### Results for point defects in crystals that contain phosphorus: maximum atomic spin moment and density of states near the Fermi level

The following table holds calculated values of the maximum atomic spin moment and density of states near the Fermi level for 10 point defects in crystals that contain phosphorus. The calculations were done with PBE in VASP.

```
crystal      crystal structure                                           defect  max. spin moment of an atom (μB)  DOS within 0.4 eV of the Fermi level (states/eV per atom)
CsMn2P2                 I4/mmm                                           10% Cu                             2.214                                                      0.689
Mn3Ni3AsP2                 P-6                       Al-doped, cell of 27 atoms                             2.580                                                      0.705
Fe2P                     P-62m                       Se-doped, cell of 27 atoms                             2.180                                                      0.875
TaNb2P3                  P-6m2                       Mn-doped, cell of 24 atoms                             1.898                                                      0.328
La2PN                     R-3m                       Pr-doped, cell of 28 atoms                             1.550                                                      0.276
KMnP                    P4/nmm  25% Rb, −1.5% biaxial strain in the (001) plane                             1.701                                                      0.701
Co2PBr                   P-6m2                                           25% Fe                             1.775                                                      0.842
Zr2Co6Cu6P7                 Pm                                          14.3% C                             0.286                                                      0.531
Fe4AsP                    P4mm                       Ge-doped, cell of 24 atoms                             2.242                                                      1.007
Mn2P                     P-62m                                         16.7% As                             2.879                                                      0.896
```

The highest density of states near the Fermi level in the table is found for Ge-doped Fe4AsP (1.007 states/eV per atom), and the lowest for Pr-doped La2PN (0.276 states/eV per atom). The density of states near the Fermi level and the maximum atomic spin moment broadly rise together: the crystals with a higher density of states near the Fermi level mostly have a larger maximum atomic spin moment. This does not hold for Co2PBr with 25% Fe and CsMn2P2 with 10% Cu. The density of states near the Fermi level of Co2PBr with 25% Fe is higher (0.842 states/eV per atom against 0.689 states/eV per atom), but its maximum atomic spin moment is smaller, at 1.775 μB against 2.214 μB.